The following table collects calculated mean nearest-neighbour distance and density for 7 crystals of space group Fm-3m that contain oxygen. We obtain them with LDA+U in SIESTA. The mean atomic mass in the table follows from the formula rather than from the calculations.

| crystal | mean atomic mass (u) | mean nearest-neighbour distance (Å) | density (g/cm³) |
|---|---|---|---|
| TiSnPb2O6 | 67.7 | 2.1275 | 8.886 |
| Ba2CdWO6 | 66.7 | 2.1437 | 7.869 |
| Ba2MnWO6 | 60.9 | 2.1301 | 7.596 |
| Ba2HfTiO6 | 59.7 | 2.1600 | 7.529 |
| Ba2TiPbO6 | 62.6 | 2.1644 | 7.487 |
| Ba2TiSnO6 | 53.7 | 2.1537 | 6.785 |
| Ba2ZrTiO6 | 51.0 | 2.1636 | 6.345 |

- The smallest mean nearest-neighbour distance belongs to TiSnPb2O6 (2.1275 Å), the largest mean nearest-neighbour distance to Ba2TiPbO6 (2.1644 Å).
- In most cases, a crystal with a higher density shows a smaller mean nearest-neighbour distance.
- The tendency does not hold for Ba2CdWO6 and Ba2MnWO6. Although Ba2CdWO6 has a higher density (7.869 g/cm³ against 7.596 g/cm³), its mean nearest-neighbour distance is larger than that of Ba2MnWO6 (2.1437 Å against 2.1301 Å).